This table gives band gaps for 12 crystals of space group P6_3mc. Calculations done in GPAW 26.7.0 at the HSE06@PBE level. Before these runs, all structures were relaxed with PBE+D3(BJ). Mean atomic mass is not a calculated result. It follows from the formula.

```
crystal	mean atomic mass (u)	band gap (eV)
GaN	41.87	2.352
SnS2	60.94	1.878
GaInS2	62.17	1.776
Ga2SeS	62.62	1.955
MoTeS	85.20	0.750
MgI2	92.70	4.303
HfSeS	96.51	1.348
CaI2	97.96	4.610
GaTe	98.66	0.546
GaInTe2	109.94	0.594
BiTeCl	124.01	1.699
PbI2	153.67	2.799
```

The band gap of CaI2 is the largest here, 4.610 eV. That of GaTe is the smallest, 0.546 eV. Sorting by band gap says little about mean atomic mass here.